**Table of Young's modulus, volume per atom and minimum optical phonon frequency for crystals of space group R3m**

Values of Young's modulus, volume per atom and minimum optical phonon frequency for 9 crystals of space group R3m are given below. They were computed with UPET using PET-MAD-S 1.6.

| crystal | Young's modulus (GPa) | volume per atom (Å³) | min. optical phonon at Γ (cm⁻¹) |
|---|---|---|---|
| Al2GaIn2N5 | 216.03 | 12.6 | 61.90 |
| AlB6P7 | 280.69 | 12.7 | 87.25 |
| LiCuBrF | 20.18 | 17.7 | 63.78 |
| GaAuAsP | 70.36 | 22.0 | 63.07 |
| GaIn6As5N2 | 77.41 | 23.6 | 26.01 |
| Ga4BSb3As2 | 98.03 | 24.2 | 40.00 |
| AlGa3InSb5 | 65.08 | 30.2 | 29.30 |
| In5BiSb3P | 54.82 | 33.6 | 25.51 |
| Cd4Hg3Te6Se | 31.14 | 34.4 | 12.13 |

The highest minimum optical phonon frequency in the table is that of AlB6P7 (87.25 cm⁻¹), the lowest that of Cd4Hg3Te6Se (12.13 cm⁻¹). Minimum optical phonon frequency and volume per atom tend to move in opposite directions across the table.

LiCuBrF departs from the tendency relative to Al2GaIn2N5: minimum optical phonon frequency 63.78 cm⁻¹ against 61.90 cm⁻¹, volume per atom 17.7 Å³ against 12.6 Å³. Its volume per atom is thus larger although its minimum optical phonon frequency is higher. Mean minimum optical phonon frequency: 59.48 cm⁻¹ for the 3 crystals that contain aluminium, 38.42 cm⁻¹ for the rest.